The table holds 7 point defects in crystals that contain oxygen. It lists their maximum gap near the Fermi level and substitution energy. VASP 6.6.1 was used to compute these with HSE06.

| crystal | crystal structure | defect | max. gap near the Fermi level (eV) | substitution energy (eV) |
|---|---|---|---|---|
| AlAgO2 | P6_3/mmc | Tl-doped, cell of 32 atoms | 2.50 | 8.4 |
| TiO2 | I4_1/amd | Se-doped, cell of 30 atoms | 2.04 | 5.4 |
| MgMoO4 | C2/m | Se-doped, cell of 48 atoms | 4.20 | 5.1 |
| Ta2O5 | Cmmm | Se-doped, cell of 42 atoms | 2.44 | 4.9 |
| SrCa4O5 | C2/m | S-doped, cell of 30 atoms | 4.75 | 3.0 |
| ZrO2 | P2_1/c | Ce-doped, cell of 24 atoms | 4.02 | 0.4 |
| Cu2O | Pn-3m | Na-doped, cell of 24 atoms | 2.04 | -1.2 |

The maximum gap near the Fermi level and the substitution energy seem unrelated in this set. The defects are neutral. Their energies are for atoms exchanged with the pure elements.